**Crystals that contain tantalum: basal-plane Drude plasma energy, c-axis phonon-limited resistivity at 300 K and Young's modulus**

Using the unnamed code and PBEsol, the basal-plane Drude plasma energy, c-axis phonon-limited resistivity at 300 K and Young's modulus were calculated for 13 crystals that contain tantalum. The results are tabulated below.

<table>
<tr><th>crystal</th><th>structure</th><th>basal-plane Drude plasma energy (eV)</th><th>c-axis phonon-limited resistivity at 300 K (μΩ cm)</th><th>Young's modulus (GPa)</th></tr>
<tr><td>ZrTaGe2</td><td>R-3m</td><td>4.191</td><td>46</td><td>158.44</td></tr>
<tr><td>ZrTaAl2</td><td>P4/mmm</td><td>5.290</td><td>20</td><td>168.05</td></tr>
<tr><td>Ta3Nb</td><td>P4/mmm</td><td>8.736</td><td>14</td><td>173.02</td></tr>
<tr><td>Ta2Mo3</td><td>R-3m</td><td>6.841</td><td>6</td><td>274.92</td></tr>
<tr><td>TaCuW2</td><td>P4mm</td><td>3.868</td><td>16</td><td>281.55</td></tr>
<tr><td>Ta2WMo3</td><td>P4/mmm</td><td>7.340</td><td>5</td><td>300.25</td></tr>
<tr><td>Ta2Al3Pt</td><td>R-3m</td><td>3.768</td><td>16</td><td>302.86</td></tr>
<tr><td>TaNb2MoC2</td><td>P3m1</td><td>3.893</td><td>22</td><td>325.47</td></tr>
<tr><td>TaW2Mo</td><td>P4/mmm</td><td>6.953</td><td>4</td><td>331.91</td></tr>
<tr><td>TaWSi2Ge2</td><td>P4/mmm</td><td>4.431</td><td>36</td><td>368.36</td></tr>
<tr><td>Hf2TaC2N</td><td>P-3m1</td><td>6.327</td><td>23</td><td>492.50</td></tr>
<tr><td>TaV2CN2</td><td>P3m1</td><td>4.228</td><td>128</td><td>534.63</td></tr>
<tr><td>TaMo2CN2</td><td>P-6m2</td><td>4.311</td><td>14</td><td>604.49</td></tr>
</table>

Of all entries, TaMo2CN2 shows the highest Young's modulus (604.49 GPa). At the other end stands ZrTaGe2, with 158.44 GPa. No clear relation between the Young's modulus and the c-axis phonon-limited resistivity at 300 K is apparent in this table.